**Crystals of two elements: formation energy and mean nearest-neighbour distance**

For 11 crystals of two elements, the table gives the formation energy and mean nearest-neighbour distance as calculated with HSE06 in the unnamed code. Unlike the other columns, the mean atomic mass is not calculated but taken from the formula.

| crystal | formation energy (eV/atom) | mean atomic mass (u) | mean nearest-neighbour distance (Å) |
|---|---|---|---|
| SrS3 (Aea2) | −1.13 | 45.95 | 2.3032 |
| Sc2O3 (Pnma) | −3.58 | 27.58 | 2.0866 |
| Al5W (P6_322) | −0.18 | 53.12 | 2.7380 |
| Al2Os (Pnma) | −0.55 | 81.40 | 2.5724 |
| TiAl3 (P6_3/mmc) | −0.35 | 32.20 | 2.7442 |
| TeO2 (P2_12_12_1) | −0.94 | 53.20 | 1.8624 |
| YS2 (C2/m) | −1.97 | 51.01 | 2.5049 |
| Cu3Pt (I4/mmm) | −0.17 | 96.43 | 2.6113 |
| Gd2O3 (R-3c) | −3.50 | 72.50 | 2.2775 |
| AlMo3 (Pm-3n) | −0.25 | 78.71 | 2.5320 |
| Al5Mo (P6_322) | −0.28 | 38.48 | 2.7363 |

In most cases, a crystal with a higher formation energy also has a larger mean nearest-neighbour distance. Cu3Pt goes against this tendency. Its formation energy is higher than that of TiAl3 (−0.17 eV/atom against −0.35 eV/atom), yet its mean nearest-neighbour distance, 2.6113 Å, is smaller than the 2.7442 Å of TiAl3. Looking at the mean nearest-neighbour distance column, the largest value belongs to TiAl3 (2.7442 Å) and the smallest to TeO2 (1.8624 Å).